**Results for films that contain nitrogen: electron affinity, minimum direct gap and surface energy**

For 15 films that contain nitrogen, the electron affinity, minimum direct gap and surface energy were calculated with PBE using VASP. The results are given in the table below.

```
crystal          crystal structure    film  electron affinity (eV)  minimum direct gap (eV)  surface energy (J/m²)
AlNO4(100)                     I-4   6.9 Å                   4.622                      2.3                 -0.586
B2AsN(010)                      Cm   8.4 Å                   4.248                      0.9                 -0.489
B3AsN2(100)                   Imm2   8.6 Å                   4.188                      1.7                  0.117
Ca3BN3(110)                 P4/mmm  12.6 Å                   2.018                      0.8                  0.576
NaGeN(11-20)                P6_3mc   6.2 Å                   2.334                      0.9                  0.739
ZnSiN2(11-20)                  R3m   9.3 Å                   4.275                      1.1                  0.920
Sc4AlInN6(010)                Cmmm   6.7 Å                   2.713                      1.0                  0.951
YScN2(110)                  P4/mmm   7.1 Å                   2.978                      0.2                  0.956
ScN(001)                 rock salt   4.5 Å                   2.853                      0.5                  1.157
GaN(10-10)                wurtzite  13.9 Å                   4.214                      1.5                  1.566
GaAlN2(100)                 Pca2_1   8.2 Å                   3.619                      2.1                  1.819
Y2ScInN4(11-20)               R-3m   8.5 Å                   2.870                      0.5                  2.046
AlN(10-10)                wurtzite  13.5 Å                   2.961                      2.8                  2.130
Al5InN6(10-10)                P31m   4.8 Å                   3.926                      1.7                  2.164
Sc2InN3(001)                  Immm  14.5 Å                   3.353                      0.4                  2.510
```

- Among these crystals, the surface energy reached its maximum of 2.510 J/m² for Sc2InN3(001) and its minimum of -0.586 J/m² for AlNO4(100).
- The surface energy and the electron affinity did not show any consistent trend with respect to each other in this set.
- Grouping the crystals showed that the 3 that contain boron had an average surface energy of 0.068 J/m², while the remaining ones had an average of 1.364 J/m².